For this table I ran VASP with PBEsol on 13 crystals of space group R3m and took their volume per atom and density from the output. Keep in mind that the mean atomic mass is not a computed result. It is fixed by the composition. Keep in mind that a calculation like this does not show whether each crystal can be made, and a few exist only on paper.

| crystal | volume per atom (Å³) | mean atomic mass (u) | density (g/cm³) |
|---|---|---|---|
| Si6SnC | 18.62 | 37.40 | 3.34 |
| HfTi6C2N5 | 9.79 | 39.98 | 6.78 |
| TiVMoC2 | 10.91 | 43.76 | 6.66 |
| AlCuBrN | 16.40 | 46.11 | 4.67 |
| Si4Sn | 22.63 | 46.21 | 3.39 |
| CdGeCO | 15.03 | 53.26 | 5.88 |
| Mg4HgSe2S3 | 24.49 | 55.19 | 3.74 |
| Ti3Co7Mo3 | 12.28 | 64.92 | 8.78 |
| Si4Ge7Sn3 | 24.23 | 69.78 | 4.78 |
| Sn4Se3S5 | 24.40 | 72.67 | 4.95 |
| HgO | 17.45 | 108.29 | 10.30 |
| Cs4SnTe3S | 45.57 | 118.36 | 4.31 |
| Hg4SnTe4Se | 26.94 | 151.04 | 9.31 |

Where the mean atomic mass is higher, the volume per atom is mostly larger as well. One case that goes against this is Ti3Co7Mo3 and Si6SnC: Ti3Co7Mo3 has the higher mean atomic mass of the two (64.92 u against 37.40 u), yet its volume per atom of 12.28 Å³ is smaller than the 18.62 Å³ of Si6SnC.

The same happens with HgO and Mg4HgSe2S3. The mean atomic mass is 108.29 u for HgO and 55.19 u for Mg4HgSe2S3, so the mean atomic mass of HgO is higher, and still the volume per atom of HgO (17.45 Å³) is smaller than that of Mg4HgSe2S3 (24.49 Å³). I get the largest volume per atom for Cs4SnTe3S (45.57 Å³) and the smallest volume per atom for HfTi6C2N5 (9.79 Å³).